Below are 13 crystals that contain tantalum. Their density of states near the Fermi level, Poisson's ratio and density were computed at the PBEsol level with VASP. The mean atomic masses require no calculation. They are taken from the formulas.

```
crystal    structure  DOS within 0.2 eV of the Fermi level (states/eV per atom)  mean atomic mass (u)  Poisson's ratio  density (g/cm³)
TaPt          P4/nmm                                                        0.5                188.01           0.3441             19.0
TaW            Fd-3m                                                        0.7                182.39           0.3528             18.3
TaNbW2         F-43m                                                        0.7                160.38           0.3603             16.2
TaRhWMo        F-43m                                                        1.2                140.91           0.3630             15.1
TaPd          P4/nmm                                                        0.6                143.69           0.3613             14.8
TaNi          P4/nmm                                                        0.5                119.82           0.3335             14.1
TaNiGe        P6_3mc                                                        0.5                104.09           0.2881             12.2
Ta2VMoC2        P3m1                                                        0.4                 88.80           0.2835             11.7
HfTaAlC        P-6m2                                                        0.3                 99.61           0.2234             11.0
TiTaCN        P4/mmm                                                        0.3                 63.71           0.2373             10.4
TaAl5CuW      P4/mmm                                                        0.4                 70.41           0.2417              7.9
Ba2TiTaO6      Fm-3m                                                        0.2                 59.95           0.2520              7.6
Ti2TaAl5      P4/mmm                                                        0.5                 51.45           0.2281              5.4
```

The highest Poisson's ratio in the table belongs to TaRhWMo, at 0.3630. The lowest belongs to HfTaAlC, at 0.2234. Compare any two crystals in the table. In most cases, the one with the higher density of states near the Fermi level also has the higher Poisson's ratio.

An exception to the trend: Ti2TaAl5 has a higher density of states near the Fermi level than Ta2VMoC2 (0.5 states/eV per atom against 0.4 states/eV per atom), but a lower Poisson's ratio (0.2281 against 0.2835). Consider only the 3 crystals that contain aluminium. Their mean Poisson's ratio comes to 0.2311. The remaining crystals give a mean of 0.3176. In the series TaNi 0.3335, TaPd 0.3613, TaPt 0.3441, one element steps down its group in the periodic table. The Poisson's ratio changes direction along the way.